Listed are 14 crystals of space group Pmm2 with their minimum optical phonon frequency and Debye temperature, as calculated by PBEsol in the unnamed code.

```
crystal      min. optical phonon at Γ (cm⁻¹)  elastic Debye temperature (K)
HfTi2MoN4                             181.51                         660.18
CdHgSeS                                29.29                         170.59
PtIrWMo                               108.32                         431.76
TiNbN2                                223.08                         792.92
AgIrWMo                               101.10                         380.18
CuIrWMo                               102.48                         382.83
CuPtMo2                                91.40                         351.99
AgIrW2                                 87.25                         361.05
Ga2In2Sb3As                            37.74                         228.09
Ge7Pb                                  38.54                         277.39
ZnHgSeS                                34.59                         208.50
GaIn5SbP5                              32.40                         277.29
HfTi2TaN4                             144.69                         600.57
NiPtMo2                               113.41                         427.33
```

The Debye temperature and the minimum optical phonon frequency tend to rise together, with a higher Debye temperature usually accompanied by a higher minimum optical phonon frequency. The tendency does not hold for PtIrWMo compared with NiPtMo2. With Debye temperature values of 431.76 K and 427.33 K, their minimum optical phonon frequencies are 108.32 cm⁻¹ and 113.41 cm⁻¹, so the minimum optical phonon frequency of PtIrWMo is lower.

Averaged over the 3 crystals that contain nitrogen, the minimum optical phonon frequency is 183.09 cm⁻¹. For the remaining crystals the average is 70.59 cm⁻¹. At the ends of the range of the minimum optical phonon frequency stand TiNbN2 (223.08 cm⁻¹) and CdHgSeS (29.29 cm⁻¹).